Surface energy and mean nearest-neighbour distance for a set of films with (100) faces that contain germanium

This table contains 19 films with (100) faces that contain germanium together with their surface energy and mean nearest-neighbour distance, each calculated with PBEsol as implemented in GPAW.

```
crystal         crystal structure    film  surface energy (J/m²)  mean nearest-neighbour distance (Å)
ZnGeN2(100)                Pna2_1   5.4 Å                  1.627                               1.8155
MgGeO3(100)                  C2/m  16.0 Å                  0.928                               1.8731
Si3GeC2(100)                 Imm2   6.4 Å                  1.616                               1.9266
CoPdSiGe(100)                P2_1   4.7 Å                  1.103                               2.3277
CoPtSiGe(100)                P2_1   8.9 Å                  0.779                               2.3443
TiSiGe(100)                  Fdd2   4.9 Å                  1.421                               2.3574
CoIrGe2(100)                 P2_1   9.5 Å                  1.773                               2.3817
CeNi2Ge2(100)              I4/mmm   4.1 Å                  1.533                               2.3855
Ru2SiGe(100)               Pmn2_1   8.9 Å                  2.163                               2.3972
NiRuGe2(100)                 P2_1   9.4 Å                  1.709                               2.4114
PtIrGe2(100)               Pmn2_1   3.7 Å                  1.279                               2.4644
Pd2SiGe(100)                 P2_1  14.8 Å                  0.828                               2.4695
Ba2Ni5Ge4(100)               C2/m  10.8 Å                  1.077                               2.4807
MoSiGe(100)                  Pnma   9.3 Å                  2.294                               2.5154
TiGe2(100)                   Fddd   3.7 Å                  1.656                               2.5216
SrCu2Ge2(100)              I4/mmm   4.2 Å                  1.055                               2.5272
WSiGe(100)                   C2/m   4.0 Å                  2.056                               2.5405
MoGe2(100)                   Pnma   6.3 Å                  2.004                               2.5663
GeSn(100)                    C2/m   5.4 Å                  0.494                               2.6785
```

In this set of crystals, the mean nearest-neighbour distance does not follow the surface energy in any clear way. GeSn(100) has the largest mean nearest-neighbour distance of all entries, 2.6785 Å, while ZnGeN2(100) has the smallest mean nearest-neighbour distance, 1.8155 Å. For ZnGeN2(100) and TiGe2(100), the surface energy differs only slightly (1.627 J/m² against 1.656 J/m²), whereas the mean nearest-neighbour distance differs considerably (1.8155 Å against 2.5216 Å).